# Calculated density and volume per atom of crystals of three elements

We calculated the density and volume per atom of 16 crystals of three elements with PBE in VASP 6.6.1 and give the results in the table. The mean atomic mass needs no calculation of the crystal. It is fixed by the chemical formula.

```
crystal,density (g/cm³),volume per atom (Å³),mean atomic mass (u)
HfNb3F (P-6m2),8.16,19.38,95.24
CuAu2Rh5 (P1),13.64,14.80,121.50
GaIn2P3 (P-4m2),5.47,19.83,65.38
LuW3B (P4mm),14.99,16.34,147.46
Ag3BiAs (P4/nmm),7.52,26.82,121.50
LiWS3 (cubic perovskite),6.20,15.37,57.39
ZnBe2O3 (Cc),4.27,8.51,21.90
Be3Se2S (Imm2),3.67,16.38,36.17
MgZn2O3 (P6mm),3.20,17.58,33.84
MgCdO (P4mm),5.22,16.20,50.90
Cd2SbO2 (P4mm),6.95,18.10,75.72
Al3WB2 (P-4m2),6.40,12.39,47.73
PdPt3S8 (P-3m1),5.52,23.75,79.01
MgTlF4 (P6/mmm),6.07,13.89,50.78
WCl4F2 (I422),5.38,16.05,51.95
Mg2CdSe3 (P-3m1),5.02,21.94,66.32
```

- The density is highest for LuW3B (14.99 g/cm³) and lowest for MgZn2O3 (3.20 g/cm³).
- As a tendency, the crystals with the higher mean atomic masses are also those with the higher densities, with some exceptions.
- This does not hold for Mg2CdSe3 against Al3WB2. With 66.32 u its mean atomic mass is higher than the 47.73 u of Al3WB2, but its density is lower: 5.02 g/cm³ compared with 6.40 g/cm³.
- Although Mg2CdSe3 has heavier atoms than Al3WB2, it is the less dense crystal. Each atom in Mg2CdSe3 occupies 21.94 Å³, while in Al3WB2 it occupies 12.39 Å³. With density equal to mean atomic mass divided by volume per atom, that accounts for the result.